Using VASP 6.6.1 with HLE16, minimum direct gaps were computed for 15 crystals of three elements, and these values make up the table below. The crystal structures used here had previously been relaxed with r2SCAN. Keep in mind that the mean atomic mass follows from the formula alone.

| crystal | minimum direct gap (eV) | mean atomic mass (u) |
|---|---|---|
| GaIn3O6 (R3) | 2.500 | 51.0 |
| Ca3V2O8 (C2/m) | 3.386 | 26.9 |
| LaTaO4 (Cmc2_1) | 1.965 | 64.0 |
| SiC2N4 (Pn-3m) | 4.833 | 15.4 |
| YIn3O6 (R3) | 3.151 | 52.9 |
| BiVO4 (I4_1/a) | 2.255 | 54.0 |
| Mg2TeS (R-3m) | 1.842 | 52.1 |
| Ba2HfS4 (I4/mmm) | 1.305 | 83.1 |
| Sr2TeS (R-3m) | 3.433 | 83.7 |
| LuTaO4 (Cmc2_1) | 3.732 | 70.0 |
| FeAsSe (P2_1/c) | 0.441 | 69.9 |
| ScIn3O6 (R3) | 3.299 | 48.5 |
| Mg3ZnTe4 (P-43m) | 2.833 | 81.1 |
| PbTiO3 (P4mm) | 2.480 | 60.6 |
| Lu3NbO7 (Cmcm) | 2.805 | 66.3 |

At the top of the range stands SiC2N4, with a minimum direct gap of 4.833 eV. At the bottom stands FeAsSe, with 0.441 eV. For this set, knowing minimum direct gap tells us little about mean atomic mass. For Ca3V2O8 the minimum direct gap is 3.386 eV, for Sr2TeS it is 3.433 eV, nearly equal. Their mean atomic mass, however, is 26.9 u and 83.7 u respectively.